Change in volume per atom, substitution energy and distance to the site's neighbours across point defects in crystals that contain nitrogen

We look at 8 point defects in crystals that contain nitrogen. Their change in volume per atom, substitution energy and distance to the site's neighbours were calculated with PBE. The code was VASP.

```
crystal    crystal structure                      defect  change in volume (%)  substitution energy (eV)  mean distance to neighbours (Å)
ScN                rock salt   O-doped, cell of 32 atoms                 -0.29                     -3.17                            2.295
GaInN2                  P3m1   O-doped, cell of 36 atoms                  0.46                     -2.39                            2.156
SiGe5N8                 R-3m   O-doped, cell of 28 atoms                  1.52                     -1.04                            2.050
Sn3N4                 P6_3/m   S-doped, cell of 28 atoms                  1.67                     -0.23                            2.563
Al3GaInN5                R3m  Zn-doped, cell of 40 atoms                 -1.69                      0.19                            2.018
Si3Ge3N8                  Cc  Ga-doped, cell of 28 atoms                  0.82                      1.03                            1.896
Al5GaN6                   R3  Mg-doped, cell of 48 atoms                  1.00                      3.32                            2.047
GaAlN2                   R3m   C-doped, cell of 28 atoms                  0.96                      3.81                            1.965
```

Change in volume per atom does not tell us much about substitution energy here. There is no clear pattern. S-doped Sn3N4 has the largest change in volume per atom, at 1.67 %. Zn-doped Al3GaInN5 has the smallest, at -1.69 %.